Calculated surface energy, work function and band gap for 11 films with (11-20) faces (PBE, VASP 6.6.1).

| crystal | crystal structure | film | surface energy (J/m²) | work function (eV) | band gap (eV) |
|---|---|---|---|---|---|
| ZrRuN2(11-20) | R-3m | 6.6 Å | 2.553 | 3.98 | 0.0 |
| TaCu(11-20) | WC type | 8.4 Å | 1.953 | 3.80 | 0.0 |
| ZrHf3N4(11-20) | R-3m | 4.8 Å | 2.746 | 3.59 | 0.0 |
| HfNbC2(11-20) | R-3m | 8.0 Å | 3.245 | 3.61 | 0.0 |
| HfNbCN(11-20) | R3m | 9.6 Å | 2.755 | 3.34 | 0.0 |
| YZn4Au(11-20) | P6/mmm | 8.8 Å | 0.968 | 3.92 | 0.0 |
| Si3Sn2Pb3(11-20) | P3m1 | 4.4 Å | 0.250 | 4.04 | 0.0 |
| AlWCN(11-20) | P3m1 | 4.7 Å | 1.717 | 4.01 | 0.0 |
| Mo2N(11-20) | R-3m | 7.3 Å | 2.708 | 4.10 | 0.0 |
| TaMoCN(11-20) | P3m1 | 7.3 Å | 2.597 | 3.85 | 0.0 |
| Mn2BiSb(11-20) | P-6m2 | 6.3 Å | 0.844 | 4.22 | 0.0 |

The work function broadly runs against the surface energy: a higher surface energy usually comes with a smaller work function. Against the trend, Mo2N(11-20) has a work function of 4.10 eV, larger than the 3.92 eV of YZn4Au(11-20), even though its surface energy of 2.708 J/m² is higher than the 0.968 J/m² of YZn4Au(11-20). For HfNbCN(11-20) and Mo2N(11-20) the surface energy is almost equal (2.755 J/m², 2.708 J/m²), while the work function is 3.34 eV for the first and 4.10 eV for the second.